The table below lists the minimum direct gap, formation energy and mean nearest-neighbour distance of 14 crystals that contain scandium. I calculated all values with PBE in Quantum ESPRESSO.

| crystal | structure | minimum direct gap (eV) | formation energy (eV/atom) | mean nearest-neighbour distance (Å) |
|---|---|---|---|---|
| NaScW2O8 | I-4 | 3.265 | -2.40 | 1.9015 |
| ScGaCu2O4 | P2/m | 1.441 | -1.80 | 1.9064 |
| Sc3GaO6 | R3 | 4.342 | -3.05 | 2.0249 |
| ScZnInO4 | R3m | 1.774 | -2.17 | 2.0508 |
| Sc5AlN6 | P31m | 0.767 | -1.70 | 2.0604 |
| BaSc2HfO6 | R32 | 2.853 | -3.17 | 2.0705 |
| CaLaScO4 | I4mm | 3.508 | -3.23 | 2.1122 |
| Sc2Al3InN6 | C2/m | 2.070 | -0.97 | 2.1594 |
| YScGa2N4 | R3m | 1.164 | -0.81 | 2.2300 |
| YSc3AlN5 | R3m | 1.136 | -1.65 | 2.2394 |
| ScInAsN | P3m1 | 0.168 | -0.57 | 2.3021 |
| LiScAg2Cl6 | Fm-3m | 1.712 | -1.21 | 2.6650 |
| ScTaPd2Sn2 | R3m | 1.094 | -0.56 | 2.6890 |
| ScAlSb2 | P3m1 | 1.184 | -0.26 | 2.7393 |

The minimum direct gap and the formation energy tend to move in opposite directions: where the minimum direct gap is larger, the formation energy is mostly lower. One counterexample is ScAlSb2 compared with Sc5AlN6. Its minimum direct gap is larger (1.184 eV versus 0.767 eV), while its formation energy is higher (-0.26 eV/atom versus -1.70 eV/atom). Of the crystals in the table, 6 contain oxygen. Their mean minimum direct gap is 2.864 eV, against 1.162 eV for the remaining ones. The minimum direct gap is largest for Sc3GaO6, with 4.342 eV, and smallest for ScInAsN, with 0.168 eV.